**Results for crystals of space group Imm2: minimum direct gaps**

This table gives computed minimum direct gaps for 8 crystals of space group Imm2. The calculations used r2SCAN as implemented in VASP. The calculations do not produce the mean atomic mass. We obtain it from the formula of each crystal.

| crystal | mean atomic mass (u) | minimum direct gap (eV) |
|---|---|---|
| ZnCd4Te5 | 115.3 | 1.2 |
| MgCdHg3S5 | 89.9 | 0.7 |
| Ga5Sb3As2 | 86.4 | 0.2 |
| Ga5AsP3N | 53.0 | 0.9 |
| YAlGaN3 | 37.9 | 2.0 |
| SnSiO4 | 35.1 | 3.5 |
| Na3PN2O6 | 18.7 | 2.8 |
| SiC2 | 17.4 | 2.1 |

At 3.5 eV, SnSiO4 shows the largest minimum direct gap of the set. Ga5Sb3As2 shows the smallest, with 0.2 eV. In most cases, the crystals with a larger minimum direct gap have a lower mean atomic mass. Compare ZnCd4Te5 with Ga5Sb3As2. The minimum direct gap is larger for ZnCd4Te5 (1.2 eV against 0.2 eV). The mean atomic mass is higher for ZnCd4Te5 (115.3 u against 86.4 u). For the 3 crystals that contain gallium, the minimum direct gap averages 1.0 eV. For the others, it averages 2.1 eV. Some of these crystals exist only on paper. The calculations do not show which of them can be made.